### Shear modulus, lattice parameter a and elastic constant C11 of crystals of the CsCl type

Calculations with vdW-DF-cx, run in SIESTA, supplied the shear modulus, lattice parameter a and elastic constant C11 of the 8 crystals of the CsCl type collected in the table below.

```
crystal	shear modulus (GPa)	a (Å)	C11 (GPa)
MnCo	109	2.82	314
AlCo	112	2.84	278
VMn	138	2.84	552
VFe	67	2.85	306
FeRh	78	2.98	268
VRu	78	2.98	334
LuAu	47	3.48	168
LuMg	24	3.68	56
```

- Of all the crystals listed, VMn has the highest elastic constant C11, namely 552 GPa, and LuMg the lowest, namely 56 GPa.
- In most cases, the crystals with the higher shear modulus are also the ones with the higher elastic constant C11.
- The comparison between AlCo and VRu breaks the pattern. The shear modulus is 112 GPa for AlCo and 78 GPa for VRu, but the elastic constant C11 of AlCo, 278 GPa, is lower than the 334 GPa found for VRu.
- Among the 3 entries that contain vanadium, the mean elastic constant C11 is 397 GPa, while for the others it is 217 GPa.